Table of calculated change in volume per atom, distance to the site's neighbours and gap between filled and empty levels for palladium-doped crystals

The table below lists the change in volume per atom, distance to the site's neighbours and gap between filled and empty levels of 8 palladium-doped crystals, calculated with PBEsol in Quantum ESPRESSO.

\begin{tabular}{lrrrrr}
\hline
crystal & crystal structure & defect & change in volume (\%) & mean distance to neighbours (Å) & gap between filled and empty levels (eV) \\
\hline
LiTaO3 & R3c & Pd-doped, cell of 40 atoms & 1.9 & 2.322 & 0.0 \\
Li2TaNbO6 & R3 & Pd-doped, cell of 40 atoms & 1.9 & 2.304 & 0.0 \\
Ti2GaCuO6 & R3 & Pd-doped, cell of 40 atoms & 1.4 & 2.180 & 0.0 \\
HfTiO4 & P2\_1/m & Pd-doped, cell of 24 atoms & 1.1 & 1.958 & 0.8 \\
MgO & rock salt & Pd-doped, cell of 54 atoms & 1.0 & 2.212 & 0.9 \\
TiO2 & Pbcn & Pd-doped, cell of 24 atoms & 0.6 & 1.995 & 1.2 \\
SrTiO3 & cubic perovskite & Pd-doped, cell of 40 atoms & 0.1 & 1.970 & 1.1 \\
LiNbO3 & R3c & Pd-doped, cell of 40 atoms & -1.0 & 1.987 & 0.0 \\
\hline
\end{tabular}

The largest distance to the site's neighbours in the table belongs to Pd-doped LiTaO3 (2.322 Å), the smallest to Pd-doped HfTiO4 (1.958 Å). Crystals with a larger change in volume per atom tend to have a larger distance to the site's neighbours as well, although the relation is not strict. One departure from the trend concerns Pd-doped HfTiO4 and Pd-doped TiO2. With a change in volume per atom of 1.1 %, Pd-doped HfTiO4 lies above Pd-doped TiO2 at 0.6 %, but its distance to the site's neighbours, 1.958 Å, is smaller than that of Pd-doped TiO2, 1.995 Å. Among the crystals in the table, 4 contain titanium. Their mean distance to the site's neighbours is 2.026 Å, while that of the rest is 2.206 Å.